# The elastic constant C33, transverse speed of sound and density of crystals that contain vanadium

This table brings together 9 crystals that contain vanadium and their elastic constant C33, transverse speed of sound and density. The numbers come from PET-OMat-S calculations run in UPET 0.3.1.

| crystal | structure | C33 (GPa) | transverse speed of sound (km/s) | density (g/cm³) |
|---|---|---|---|---|
| VWN2 | P-3m1 | 787.6 | 4.50 | 11.5 |
| TaV2C3 | P-62c | 724.8 | 4.12 | 8.8 |
| HfTi2V2N5 | R-3m | 418.5 | 4.31 | 7.6 |
| HfVN2 | R3m | 325.4 | 2.99 | 8.3 |
| Ti2VMn4W | R-3m | 307.3 | 3.26 | 8.9 |
| TaVC2 | R3m | 272.6 | 2.55 | 8.3 |
| VCoSi | P-62m | 261.5 | 3.96 | 6.3 |
| Ti2V2Si4As3P | I4mm | 258.0 | 4.28 | 5.2 |
| Ti3V3Si2Ge | P-62m | 183.0 | 3.63 | 5.3 |

On the whole, crystals with a higher elastic constant C33 also have a higher density, though not every pair follows this. Not all crystals follow this pattern. The elastic constant C33 is higher for HfTi2V2N5 (418.5 GPa) than for Ti2VMn4W (307.3 GPa), whereas the density of HfTi2V2N5 (7.6 g/cm³) is lower than that of Ti2VMn4W (8.9 g/cm³). The mean density is 5.6 g/cm³ among the 3 crystals that contain silicon, compared with 8.9 g/cm³ among the rest. Of all the crystals in the table, VWN2 has the highest density at 11.5 g/cm³, while Ti2V2Si4As3P has the lowest density at 5.2 g/cm³.